Calculated minimum optical phonon frequency, bulk modulus, transverse speed of sound and longitudinal speed of sound of 19 crystals of space group P2/m. Method PET-OMat-S, program UPET 0.3.1.

| crystal | min. optical phonon at Γ (cm⁻¹) | bulk modulus (GPa) | transverse speed of sound (km/s) | longitudinal speed of sound (km/s) |
|---|---|---|---|---|
| NaCrTeS4 | 81.8 | 33.29 | 2.381 | 4.207 |
| BaCaMg4P4 | 92.8 | 52.85 | 3.646 | 6.056 |
| Ge3SeS2 | -134.4 | 60.52 | 2.665 | 4.713 |
| AlCu2Ag | 39.9 | 116.29 | 2.049 | 4.552 |
| Al3Ni2Ag | 95.9 | 127.57 | 2.868 | 5.619 |
| Al3Co2Ag | 97.4 | 131.93 | 3.070 | 5.794 |
| CoPdRu2Si8 | 19.2 | 152.84 | 2.635 | 6.088 |
| FeCoPd2 | 39.2 | 163.28 | 2.604 | 5.039 |
| Y4Sc3AlN8 | -53.8 | 168.43 | 4.662 | 7.868 |
| Fe5Ni3Pt2 | 80.4 | 172.62 | 2.733 | 5.022 |
| Al5Co2NiIr2 | 106.2 | 187.79 | 3.118 | 5.784 |
| TiVW2 | 121.3 | 207.34 | 2.049 | 4.712 |
| Nb2VRe | 145.6 | 218.56 | 2.445 | 5.300 |
| Ta3IrO8 | 62.9 | 232.70 | 2.766 | 5.771 |
| TaVW2 | 128.2 | 234.09 | 2.075 | 4.558 |
| HfTiCr2N4 | -121.4 | 250.06 | 4.254 | 7.377 |
| ZrHf5N6 | 102.6 | 250.40 | 3.271 | 5.844 |
| NbRuN2 | -226.1 | 257.65 | 3.194 | 6.530 |
| HfNb2N3 | -152.3 | 266.87 | 3.109 | 6.295 |

For the 5 crystals that contain nitrogen, the mean transverse speed of sound is 3.698 km/s, compared with 2.650 km/s for the rest. Crystals with a higher longitudinal speed of sound mostly have a higher transverse speed of sound. For CoPdRu2Si8 the longitudinal speed of sound is higher than for Al3Ni2Ag (6.088 km/s, 5.619 km/s), but the transverse speed of sound is lower (2.635 km/s, 2.868 km/s). In this table, a negative phonon frequency stands for an imaginary one, which shows that the structure is unstable as given. Whether each of these crystals can be made is not shown by such calculations, and some are known only on paper.